Using SIESTA with revPBE, the maximum atomic spin moment and maximum gap near the Fermi level were calculated for 6 point defects in crystals that contain manganese, and the table below presents them side by side. Before these calculations, the crystal structures had been relaxed with a different method, namely PBE.

| crystal | crystal structure | defect | max. spin moment of an atom (μB) | max. gap near the Fermi level (eV) |
|---|---|---|---|---|
| MnZnF4 | Cmmm | F vacancy (next to 2 Mn and 1 Zn), cell of 23 atoms | 4.6 | 0.96 |
| Ti2MnNiO6 | R3 | Ti-on-Mn antisite, cell of 40 atoms | 4.3 | 0.61 |
| CaMnF4 | I4/mcm | Ba-doped, cell of 24 atoms | 4.7 | 2.58 |
| Li2MnCl4 | I4/mmm | Li-on-Mn antisite, cell of 28 atoms | 4.6 | 1.89 |
| K2MnTe2 | Ibam | 12.5% Sb | 4.5 | 0.58 |
| MnZnO2 | P1 | O vacancy (site 3 of 4), cell of 31 atoms | 4.3 | 0.95 |

If we order the crystals by maximum atomic spin moment, we see that those with a larger maximum atomic spin moment mostly also have a larger maximum gap near the Fermi level, though not in every case. K2MnTe2 with 12.5% Sb and the O vacancy in MnZnO2 run against this tendency. K2MnTe2 with 12.5% Sb has the larger maximum atomic spin moment (4.5 μB against 4.3 μB), while its maximum gap near the Fermi level of 0.58 eV is smaller than the 0.95 eV of the O vacancy in MnZnO2. The two ends of the table in maximum gap near the Fermi level are Ba-doped CaMnF4, with 2.58 eV, and K2MnTe2 with 12.5% Sb, with 0.58 eV, the former having the largest maximum gap near the Fermi level and the latter the smallest maximum gap near the Fermi level.